The table below collects the lattice parameter a and density for 10 crystals of space group P3m1 that contain selenium. Every value comes from a rev-vdW-DF2 calculation carried out in VASP.

| crystal | a (Å) | density (g/cm³) |
|---|---|---|
| Re4Te2SeS5 | 3.255 | 8.764 |
| Mo3SnTe7Se | 3.522 | 7.412 |
| HfWSe4 | 3.543 | 8.274 |
| VPt2Se3S3 | 3.572 | 7.314 |
| Ti4Te4SeS3 | 3.578 | 5.119 |
| Hf2TiSe3S3 | 3.610 | 6.085 |
| Ti2Sn3Se5S5 | 3.666 | 4.830 |
| GaIn3Se4 | 3.983 | 5.271 |
| In3GeSbSe7 | 4.011 | 5.952 |
| Y2AlAuSe5 | 4.040 | 5.980 |

The lattice parameter a is largest for Y2AlAuSe5, with 4.040 Å, and smallest for Re4Te2SeS5, with 3.255 Å. Looking at the lattice parameter a and the density side by side, one tends to fall as the other rises: a larger lattice parameter a mostly comes with a lower density. An example that runs the other way is Y2AlAuSe5, whose lattice parameter a of 4.040 Å is larger than the 3.578 Å of Ti4Te4SeS3, while its density, 5.980 g/cm³, is higher than the 5.119 g/cm³ found for Ti4Te4SeS3. The same kind of departure appears when In3GeSbSe7 is compared with Ti2Sn3Se5S5. The lattice parameter a of In3GeSbSe7 is larger, at 4.011 Å versus 3.666 Å, while its density is higher, at 5.952 g/cm³ versus 4.830 g/cm³. For the 3 crystals that contain tellurium, the mean lattice parameter a comes to 3.452 Å, against 3.775 Å for the other entries. VPt2Se3S3 and Ti4Te4SeS3 have nearly the same lattice parameter a, 3.572 Å and 3.578 Å, but clearly different densities, 7.314 g/cm³ and 5.119 g/cm³.